**Computed densities of states near the Fermi level of selected crystals that contain copper**

For 15 crystals that contain copper, densities of states near the Fermi level were computed at the PBEsol level using FLEUR and are summarized in the table. All structures had been relaxed with r2SCAN prior to these calculations. The mean atomic mass column is obtained from composition alone, not from the calculations.

| crystal | structure | DOS within 0.2 eV of the Fermi level (states/eV per atom) | mean atomic mass (u) |
|---|---|---|---|
| Cu2Pt3 | P-3m1 | 1.474 | 142.5 |
| Zr2CuSb3 | P-4m2 | 0.576 | 101.9 |
| InCuAg2 | Pmn2_1 | 0.321 | 98.5 |
| Cu3Ag3Sn2 | Pmm2 | 0.275 | 94.0 |
| LuZnCuAs2 | P3m1 | 0.068 | 90.7 |
| Zr4CuAg | C2/m | 0.688 | 89.4 |
| InCuSe2 | R-3m | 0.496 | 84.1 |
| Nb3Cu2 | I4/mmm | 0.628 | 81.2 |
| Cu4Mo | I4/m | 0.878 | 70.0 |
| MgGaCu2 | I-4m2 | 0.310 | 55.3 |
| BaCuF3 | cubic perovskite | 0.238 | 51.6 |
| Ti2AlCu | Cmmm | 1.051 | 46.6 |
| Al3CoNiCu | Amm2 | 0.434 | 43.7 |
| Al2Cu | antifluorite | 0.281 | 39.2 |
| Mg3Cu3P4 | P-43m | 0.488 | 38.7 |

No correlation between mean atomic mass and density of states near the Fermi level can be identified from these values. Among the listed crystals, density of states near the Fermi level is highest for Cu2Pt3 (1.474 states/eV per atom) and lowest for LuZnCuAs2 (0.068 states/eV per atom).